Table of maximum shift of a host atom, defect formation energy and outward shift of the neighbours, calculated with PBE in VASP, covering 13 point defects in crystals that contain aluminium.

| crystal | crystal structure | defect | max. shift of a host atom (Å) | defect formation energy (eV) | mean outward shift of neighbours (Å) |
|---|---|---|---|---|---|
| Al3GaO6 | R3 | O vacancy (site 2 of 2), cell of 39 atoms | 0.20 | 6.42 | −0.03 |
| Al3Sb2As | P-4m2 | Sb vacancy (site 1 of 3), cell of 23 atoms | 1.10 | 3.13 | −0.27 |
| AlIn3SbP3 | Amm2 | Al vacancy, cell of 31 atoms | 0.40 | 3.22 | −0.27 |
| AlGa2In3P6 | P3m1 | Ga-on-In antisite (site 3 of 3), cell of 36 atoms | 0.17 | −0.47 | −0.14 |
| AlIn4As5 | R3m | As-on-In antisite (site 3 of 4), cell of 30 atoms | 0.04 | 1.52 | −0.03 |
| Al3Pd2 | P-3m1 | Pd vacancy, cell of 29 atoms | 0.09 | 0.70 | −0.04 |
| AlInSbN | P3m1 | Sb vacancy, cell of 35 atoms | 0.55 | 0.55 | −0.47 |
| GaAlP2 | R3m | Ga-on-P antisite (next to 1 Al and 3 Ga), cell of 28 atoms | 0.14 | 2.96 | 0.09 |
| AlGaIn2O6 | P-6m2 | O vacancy (next to 3 Al), cell of 29 atoms | 0.06 | 5.96 | 0.06 |
| ScAlIn4N6 | Cm | Al-on-In antisite (site 3 of 4), cell of 36 atoms | 0.24 | −2.55 | −0.22 |
| AlGaSbP | R3m | Ga vacancy, cell of 27 atoms | 0.45 | 1.56 | −0.34 |
| MgAl2O4 | spinel | Mg vacancy, cell of 27 atoms | 0.12 | 8.54 | 0.11 |
| AlInO3 | R32 | In-on-Al antisite, cell of 40 atoms | 0.23 | 3.76 | 0.17 |

The largest outward shift of the neighbours in the table is that of the In-on-Al antisite in AlInO3 (0.17 Å), the smallest that of the Sb vacancy in AlInSbN (−0.47 Å). The maximum shift of a host atom broadly runs against the outward shift of the neighbours: a larger outward shift of the neighbours usually comes with a smaller maximum shift of a host atom. The In-on-Al antisite in AlInO3 goes against this: its outward shift of the neighbours is larger than that of the Pd vacancy in Al3Pd2 (0.17 Å against −0.04 Å), yet its maximum shift of a host atom of 0.23 Å is larger than the 0.09 Å of the Pd vacancy in Al3Pd2. Taking only the 4 crystals that contain antimony gives a mean outward shift of the neighbours of −0.34 Å. All other entries give 0.00 Å. Note on defects: neutral, and energies for atoms swapped with the pure elements.